### Results for single layers: effective electron mass, electron affinity and effective hole mass

For 8 single layers, I calculated the effective electron mass, electron affinity and effective hole mass with PBEsol+D3(BJ), using GPAW. The values are collected below. These values refer to structures relaxed beforehand with PBE+D3(BJ).

```
crystal       electron mass (mₑ)  electron affinity (eV)  hole mass (mₑ)
Bi2Sb4Te3Se6                 0.1                   4.525           1.486
CaBiS2F                      0.1                   4.304           0.083
BiSbTe2Se                    0.1                   4.223           0.274
Bi2Sb4Te6Se3                 0.1                   4.191           0.523
InTe                         0.1                   3.946           3.400
SbAsI6                       0.4                   3.761           1.162
Sb2Te2O                      0.8                   3.541           0.506
TeO2                         0.5                   3.140           0.675
```

There is a general tendency for the electron affinity to be smaller in crystals whose effective electron mass is larger, with some departures. An exception is Sb2Te2O: its effective electron mass (0.8 mₑ) is larger than that of TeO2 (0.5 mₑ), yet its electron affinity (3.541 eV) is larger than that of TeO2 (3.140 eV). Of the crystals listed, Bi2Sb4Te3Se6 has the largest electron affinity, at 4.525 eV, while TeO2 has the smallest, at 3.140 eV. For the 4 crystals that contain bismuth, the electron affinity averages 4.311 eV. The remaining crystals average 3.597 eV.